The calculations used PBE as implemented in CP2K 2026.2. They were carried out for 13 crystals that contain barium. The table gives the resulting Debye temperature and Young's modulus.

| crystal | elastic Debye temperature (K) | Young's modulus (GPa) |
|---|---|---|
| BaSrHfTiO6 (F-43m) | 542 | 254.23 |
| BaVO3 (cubic perovskite) | 575 | 250.34 |
| Ba2TiTaO6 (Fm-3m) | 513 | 249.45 |
| BaSrHf2O6 (I-42m) | 484 | 245.50 |
| BaSrZrTiO6 (F-43m) | 568 | 235.17 |
| BaSrZr2O6 (Fm-3m) | 539 | 225.68 |
| Ba4TiSn3O12 (Im-3m) | 504 | 221.72 |
| BaSrZr2O6 (I-42m) | 531 | 218.88 |
| BaSnO3 (cubic perovskite) | 480 | 209.57 |
| BaSrTiSnO6 (Pmm2) | 503 | 192.37 |
| BaSiO3 (Amm2) | 432 | 125.33 |
| BaSi2 (P4_332) | 319 | 83.84 |
| BaPbF4 (R-3m) | 248 | 63.03 |

Where the Young's modulus is higher, the Debye temperature is mostly higher too. Compare BaSrHf2O6 with BaSrZr2O6 (I-42m). BaSrHf2O6 has the higher Young's modulus of the two, 245.50 GPa against 218.88 GPa. Its Debye temperature is still lower, 484 K against 531 K. This pair is an exception. The 6 crystals that contain strontium have a mean Young's modulus of 228.64 GPa. The others have a mean of 171.90 GPa. No crystal in the table exceeds the Young's modulus of BaSrHfTiO6, which is 254.23 GPa. None falls below that of BaPbF4, which is 63.03 GPa.

The results do not establish that all of these crystals can be made. Several may exist only on paper.